Calculations with PBE in Quantum ESPRESSO gave the net spin moment per atom and formation energy of 9 crystals of space group I-4 that contain oxygen. These values are collected in the table. Unlike the other columns, the mean atomic mass is fixed by the formula. It was not calculated.

| crystal | net moment per atom (μB) | formation energy (eV/atom) | mean atomic mass (u) |
|---|---|---|---|
| LiMnPO4 | 0.7 | -2.120 | 22.41 |
| CaTiRuPbO6 | 0.2 | -2.034 | 49.22 |
| LiFeAsO4 | 0.6 | -1.337 | 28.81 |
| BaSrCuWO6 | 0.1 | -2.214 | 56.83 |
| LiNiAsO4 | 0.3 | -1.192 | 29.22 |
| BaSrRuPbO6 | 0.2 | -1.732 | 62.92 |
| BaRuSnPbO6 | 0.2 | -1.469 | 66.03 |
| VPO4 | 0.3 | -2.169 | 24.32 |
| CrAsO4 | 0.5 | -1.264 | 31.82 |

For LiMnPO4, the net spin moment per atom is 0.7 μB. No other crystal here reaches that. At the other end stands BaSrCuWO6, with 0.1 μB. Where the net spin moment per atom is larger, the mean atomic mass is mostly lower. BaRuSnPbO6 is an exception. Its net spin moment per atom is larger than that of BaSrCuWO6, 0.2 μB against 0.1 μB. Yet its mean atomic mass is higher, 66.03 u against 56.83 u. 3 crystals in the table contain lithium. Their mean net spin moment per atom is 0.5 μB. The others average 0.2 μB.